Point defects in crystals that contain oxygen: distance to the site's neighbours and maximum gap near the Fermi level

For 6 point defects in crystals that contain oxygen, the table gives the distance to the site's neighbours and maximum gap near the Fermi level as calculated with r2SCAN+rVV10 in the unnamed code.

| crystal | crystal structure | defect | mean distance to neighbours (Å) | max. gap near the Fermi level (eV) |
|---|---|---|---|---|
| CaCdC2O6 | R-3 | Lu-doped, cell of 40 atoms | 2.23 | 3.86 |
| TiO2 | P4_2/mnm | Sn-doped, cell of 24 atoms | 2.04 | 2.27 |
| MgZn2O3 | P3m1 | Ga-doped, cell of 48 atoms | 1.88 | 1.31 |
| Sn3O4 | P2_1/c | Sb-doped, cell of 28 atoms | 2.02 | 1.21 |
| Mg2ZnSn5O8 | Pmm2 | Li-doped, cell of 32 atoms | 2.01 | 1.15 |
| Mg3Sn5O8 | P4mm | Tl-doped, cell of 32 atoms | 2.64 | 1.14 |

The table places Tl-doped Mg3Sn5O8 at one end of the distance to the site's neighbours range, with 2.64 Å, and Ga-doped MgZn2O3 at the other, with 1.88 Å. We find no clear link between maximum gap near the Fermi level and distance to the site's neighbours in these data. With 1.15 eV and 1.14 eV, Li-doped Mg2ZnSn5O8 and Tl-doped Mg3Sn5O8 hardly differ in maximum gap near the Fermi level. Their distances to the site's neighbours, 2.01 Å and 2.64 Å, differ clearly.